Worked example: the Fermi velocity and density of states near the Fermi level of crystals that contain titanium

Here we look at 12 crystals that contain titanium. Their Fermi velocity and density of states near the Fermi level, as listed below, are results of calculations with PBE+rVV10L, performed in VASP 6.6.1. The crystal structures used here had previously been relaxed with PBE. The column of mean atomic masses requires no calculation of this kind, since it is determined by the formula alone.

| crystal | structure | mean Fermi velocity (×10⁵ m/s) | mean atomic mass (u) | DOS within 0.2 eV of the Fermi level (states/eV per atom) |
|---|---|---|---|---|
| TiVWC | R3m | 2.299 | 74 | 0.777 |
| TiS | NiAs type | 2.665 | 40 | 0.620 |
| TiMnSbAs | P3m1 | 3.099 | 75 | 0.693 |
| TiMnBiAs | P3m1 | 3.162 | 97 | 0.742 |
| TiAlWC | R3m | 3.270 | 68 | 0.609 |
| TiNbRu2 | P4/mmm | 3.300 | 86 | 0.800 |
| TiWSiC | R3m | 3.823 | 68 | 0.744 |
| TiW | Cmmm | 3.967 | 116 | 1.406 |
| TiWGeC | R3m | 4.294 | 79 | 0.631 |
| TiMo | Cmmm | 4.358 | 72 | 1.225 |
| TiGa3 | I4/mmm | 5.364 | 64 | 0.378 |
| TiN | rock salt | 7.008 | 31 | 0.425 |

Among these crystals, the Fermi velocity is highest for TiN and lowest for TiVWC, with values of 7.008 ×10⁵ m/s and 2.299 ×10⁵ m/s respectively. In this table, mean atomic mass and Fermi velocity show no clear relation to each other.